**Crystals of space group P3m1 that contain iodine and their calculated Fermi velocity and density of states near the Fermi level**

I ran PBEsol calculations in GPAW for 9 crystals of space group P3m1 that contain iodine, and the table gives the resulting Fermi velocity and density of states near the Fermi level. For clarity, the mean atomic mass is derived from the formula and is not a calculated result.

```
crystal	mean Fermi velocity (×10⁵ m/s)	mean atomic mass (u)	DOS within 0.2 eV of the Fermi level (states/eV per atom)
FeNiSbI	2.3	90.80	1.01
Mn2PI	2.3	66.94	0.84
CoNiSbI	3.0	91.57	0.78
Cd2AsI	4.4	106.66	0.15
Zn2AsI	5.1	83.15	0.15
Hg2BiI	6.3	184.26	0.42
Hg2PI	6.4	139.76	0.28
Hg2AsI	6.7	150.75	0.30
Hg2SbI	7.0	162.46	0.37
```

On the whole, the mean atomic mass follows the Fermi velocity: where the Fermi velocity is higher, the mean atomic mass is usually higher too. Compare Zn2AsI with CoNiSbI. The Fermi velocity is 5.1 ×10⁵ m/s for Zn2AsI and 3.0 ×10⁵ m/s for CoNiSbI, so it is higher for Zn2AsI, yet the mean atomic mass of Zn2AsI, 83.15 u, is lower than the 91.57 u of CoNiSbI. Hg2AsI and Hg2BiI do not follow the tendency either. For Hg2AsI the Fermi velocity is higher (6.7 ×10⁵ m/s, as opposed to 6.3 ×10⁵ m/s for Hg2BiI), whereas its mean atomic mass is lower, 150.75 u compared with 184.26 u. Along Hg2PI 6.4 ×10⁵ m/s, Hg2AsI 6.7 ×10⁵ m/s, Hg2SbI 7.0 ×10⁵ m/s, Hg2BiI 6.3 ×10⁵ m/s, where a single element moves down its group, the Fermi velocity goes up at some steps and down at others.